This table holds calculated maximum zone-centre phonon frequency without LO shift and elastic constant C11 of 8 crystals of the CsCl type. Method: r2SCAN, program: unnamed code.

```
crystal  max. phonon at Γ, no LO shift (cm⁻¹)  C11 (GPa)
RuSi                                   229.55      549.6
MgAg                                   205.24       88.0
MnPd                                   204.43      110.0
MgAu                                   199.03      111.0
ScCu                                   193.23      142.7
LaZn                                   116.52       71.9
LaIn                                    99.06       63.1
LaAg                                    95.88       66.6
```

The elastic constant C11 is highest for RuSi, at 549.6 GPa, and lowest for LaIn, at 63.1 GPa. Where the elastic constant C11 is higher, the maximum zone-centre phonon frequency without LO shift is usually higher too. The trend fails for ScCu against MgAg. Elastic constant C11: 142.7 GPa and 88.0 GPa. Maximum zone-centre phonon frequency without LO shift: 193.23 cm⁻¹ and 205.24 cm⁻¹. So ScCu has the higher elastic constant C11, yet its maximum zone-centre phonon frequency without LO shift is lower.